The table lists the densities of states near the Fermi level of 8 crystals that contain niobium, calculated with PBE in FLEUR. A prior relaxation with LDA provided the crystal structures for these calculations. The mean atomic mass is not a calculated result but follows from the formula.

```
crystal	structure	mean atomic mass (u)	DOS within 0.2 eV of the Fermi level (states/eV per atom)
TaNb5	P2/m	108	1.40
TiNbW2Si4	Pmm2	78	0.42
TaNbN2	Pmm2	75	0.06
SrNbTeO2	P4/mmm	68	0.41
NbCu2BrN2	P-6m2	55	0.71
SrNbSO2	P4/mmm	49	0.26
TiNbN2	P4/mmm	42	0.45
NbO2	rutile	42	0.49
```

No clear tendency links the density of states near the Fermi level of these crystals to their mean atomic mass. The highest density of states near the Fermi level in the table belongs to TaNb5 (1.40 states/eV per atom), the lowest to TaNbN2 (0.06 states/eV per atom). Some of these crystals exist only on paper, and calculations of this kind do not establish whether all of them can be made.